## Density of states near the Fermi level and volume per atom for a set of crystals that contain zirconium

The table below lists the density of states near the Fermi level and volume per atom of 9 crystals that contain zirconium, as calculated with PBEsol in CP2K. The values of the mean atomic mass follow directly from the chemical formula and are not calculated results.

```
crystal	DOS within 0.2 eV of the Fermi level (states/eV per atom)	mean atomic mass (u)	volume per atom (Å³)
ZrCd2 (I4/mmm)	0.597	105.3	20.646
ZrRu (CsCl type)	0.308	96.1	17.061
ZrW2N3 (I4/mmm)	0.487	83.5	10.536
Zr2Hf2C3N (R3m)	0.152	73.7	12.225
ZrPd2Si2 (I4/mmm)	0.559	72.0	15.691
ZrMoC (P31m)	0.617	66.4	14.230
ZrHfMo2N4 (Pmm2)	0.308	64.7	10.725
ZrHfAl4 (F-43m)	0.354	62.9	17.369
Zr2Si3Ge (C2)	0.327	56.6	16.836
```

The values of the density of states near the Fermi level and of the volume per atom show no evident relation to each other in this table. Averaged over the 3 crystals that contain nitrogen, the volume per atom is 11.162 Å³, and averaged over the others, 16.972 Å³. Of the crystals listed, ZrCd2 has the largest volume per atom, at 20.646 Å³, and ZrW2N3 the smallest, at 10.536 Å³.